Results for films with (100) faces: mean nearest-neighbour distance and density of states near the Fermi level

Entries: 13 films with (100) faces. Columns: mean nearest-neighbour distance and density of states near the Fermi level, as calculated with PBE in VASP.

| crystal | crystal structure | film | mean nearest-neighbour distance (Å) | DOS within 0.2 eV of the Fermi level (states/eV per atom) |
|---|---|---|---|---|
| PdPt(100) | C2/m | 18.2 Å | 2.7675 | 2.093 |
| CeNi2SiGe(100) | I4mm | 4.1 Å | 2.3708 | 1.710 |
| Ni4Pt3(100) | C2/m | 10.7 Å | 2.5228 | 1.654 |
| TiCu(100) | P4/nmm | 6.3 Å | 2.5623 | 1.107 |
| IrO2(100) | rutile | 9.1 Å | 1.9704 | 0.766 |
| TiAl3(100) | – | 10 Å, Al at the surface | 2.7217 | 0.723 |
| ScTaRu2Si2(100) | Pmn2_1 | 6.0 Å | 2.4727 | 0.698 |
| TiSi2(100) | Fddd | 8.4 Å | 2.4861 | 0.643 |
| LuNi2B2C(100) | I4/mmm | 8.7 Å | 1.8318 | 0.571 |
| WP(100) | Pnma | 5.8 Å | 2.4393 | 0.556 |
| Ni2Si(100) | Pnma | 10.0 Å | 2.3125 | 0.503 |
| AlSb(100) | I-4m2 | 10.9 Å | 2.8857 | 0.433 |
| Pd3GeSn2(100) | – | 9 Å, Ge at the surface | 2.6398 | 0.421 |

The mean nearest-neighbour distance ranges from 1.8318 Å for LuNi2B2C(100) to 2.8857 Å for AlSb(100). Knowing the mean nearest-neighbour distance of a crystal here says little about its density of states near the Fermi level. The mean nearest-neighbour distance of Ni4Pt3(100) is 2.5228 Å, that of TiSi2(100) is 2.4861 Å, nearly the same. The density of states near the Fermi level is 1.654 states/eV per atom for Ni4Pt3(100) but 0.643 states/eV per atom for TiSi2(100).